The table below covers 13 crystals of space group P-6m2. Its columns give the minimum direct gap and volume per atom. None of these values was measured. They come from PBE calculations in SIESTA.

\begin{tabular}{lrr}
\hline
crystal & minimum direct gap (eV) & volume per atom (Å³) \\
\hline
Na2SeO & 0.2 & 19.83 \\
K2SeO & 0.3 & 27.31 \\
BaLiBi & 0.4 & 34.23 \\
K2Be2SbAs & 0.9 & 25.49 \\
Y2MgTe4 & 1.0 & 40.49 \\
Mg3Te2Se & 1.1 & 25.63 \\
K2Be2AsP & 1.1 & 21.70 \\
HfGaN2F & 1.5 & 12.59 \\
GaAlN2 & 1.6 & 10.91 \\
AlGaIn2O6 & 1.7 & 11.82 \\
Na2Be3S4 & 2.4 & 20.22 \\
Y2AlGaO6 & 3.0 & 12.47 \\
Sc2AlGaO6 & 3.1 & 11.05 \\
\hline
\end{tabular}

Of all crystals here, Sc2AlGaO6 has the largest minimum direct gap: 3.1 eV. Na2SeO has the smallest minimum direct gap: 0.2 eV. The volume per atom and the minimum direct gap mostly move in opposite directions here. Where the volume per atom is larger, the minimum direct gap is usually smaller. Compare Y2MgTe4 with Na2SeO. The volume per atom is 40.49 Å³ for Y2MgTe4 and 19.83 Å³ for Na2SeO. By the tendency, you would expect the opposite of what we find: the minimum direct gap of Y2MgTe4 is larger, 1.0 eV against 0.2 eV. The mean minimum direct gap is 2.4 eV for the 4 crystals that contain aluminium. It is 1.0 eV for all the others. Compare HfGaN2F with Y2AlGaO6. The volume per atom is almost equal (12.59 Å³ and 12.47 Å³). The minimum direct gap is not: 1.5 eV for HfGaN2F, 3.0 eV for Y2AlGaO6.

The method PBE usually gives volumes slightly larger than measured, so its densities come out slightly too low.